### Calculated maximum shift of a host atom, defect formation energy and outward shift of the neighbours of point defects in crystals that contain arsenic

PBE calculations performed in GPAW provide the maximum shift of a host atom, defect formation energy and outward shift of the neighbours of the 6 point defects in crystals that contain arsenic collected here.

```
crystal   crystal structure                                                defect  max. shift of a host atom (Å)  defect formation energy (eV)  mean outward shift of neighbours (Å)
Ga3Sb2As               P3m1            Sb vacancy (site 1 of 2), cell of 23 atoms                          0.825                         2.450                                 -0.18
AlGa2As3               P3m1  As vacancy (next to 1 Al and 3 Ga), cell of 23 atoms                          0.427                         2.982                                 -0.18
B6As                   R-3m      As-on-B antisite (next to 6 B), cell of 28 atoms                          0.357                         4.635                                  0.15
Al2AsP                  R3m             P vacancy (site 2 of 2), cell of 31 atoms                          0.350                         3.971                                 -0.12
GeAsSe                    –            Ge-on-As antisite, sheet, cell of 24 atoms                          0.274                         0.983                                  0.09
Al3InAs4               Amm2    In-on-As antisite (next to 4 Al), cell of 32 atoms                          0.246                         3.004                                  0.16
```

Outward shift of the neighbours and maximum shift of a host atom are negatively correlated in this set: crystals whose outward shift of the neighbours is larger mostly have a smaller maximum shift of a host atom. Compared with the P vacancy in Al2AsP, the As-on-B antisite in B6As combines a larger outward shift of the neighbours (0.15 Å versus -0.12 Å) with a larger maximum shift of a host atom (0.357 Å versus 0.350 Å), contrary to the tendency stated above. The defects are neutral, and their energies refer to atoms exchanged with the pure elements.